# Results for crystals of the NiAs type: density of states near the Fermi level and lattice parameter a

In this round I calculated density of states near the Fermi level and lattice parameter a for 9 crystals of the NiAs type using VASP with PBE, and I list the values here.

| crystal | DOS within 0.2 eV of the Fermi level (states/eV per atom) | a (Å) |
|---|---|---|
| AlAs | 0.201 | 3.79 |
| BAs | 0.318 | 3.26 |
| GaAs | 0.447 | 3.77 |
| SnBi | 0.536 | 4.40 |
| AlRu | 0.568 | 2.89 |
| TiGe | 0.458 | 3.59 |
| InSn | 0.494 | 4.67 |
| CrSb | 0.556 | 4.01 |
| InAs | 0.429 | 4.03 |

The values of lattice parameter a do not follow the density of states near the Fermi level in any obvious way. InSn comes out with the largest lattice parameter a in the table, 4.67 Å, while the smallest lattice parameter a, 2.89 Å, belongs to AlRu. In the series BAs 3.26 Å, AlAs 3.79 Å, GaAs 3.77 Å, InAs 4.03 Å, only one element changes, moving down a group, but the lattice parameter a does not change in one direction throughout.